Computed formation energy and mean nearest-neighbour distance for crystals that contain copper

This table holds formation energy and mean nearest-neighbour distance for 10 crystals that contain copper. The calculations used PET-OMAD-S as implemented in UPET. Unlike the other columns, the mean atomic mass follows directly from the formula.

| crystal | structure | formation energy (eV/atom) | mean nearest-neighbour distance (Å) | mean atomic mass (u) |
|---|---|---|---|---|
| Cu3PS4 | P2_1 | -0.222 | 2.15 | 43.73 |
| Cu3PS4 | Pc | -0.211 | 2.15 | 43.73 |
| Na3Cu3AsN | Pmmm | 0.333 | 2.21 | 43.57 |
| CuAgAs2S2 | Pmn2_1 | -0.111 | 2.30 | 64.23 |
| ZrCuAgHgS4 | I-4 | -0.619 | 2.35 | 73.93 |
| Cu2Cl3 | R-3c | -0.495 | 2.39 | 46.69 |
| GaCu3 | P6_3/mmc | -0.126 | 2.56 | 65.09 |
| Cu2BiSb | P-6m2 | 0.040 | 2.61 | 114.46 |
| In2CuAu3SnBi2 | P3m1 | -0.047 | 2.75 | 157.86 |
| In7CuAu4 | P-43m | -0.158 | 2.76 | 137.93 |

Across the table, the formation energy ranges from -0.619 eV/atom for ZrCuAgHgS4 to 0.333 eV/atom for Na3Cu3AsN. In this set, the mean nearest-neighbour distance does not follow the formation energy in any clear way.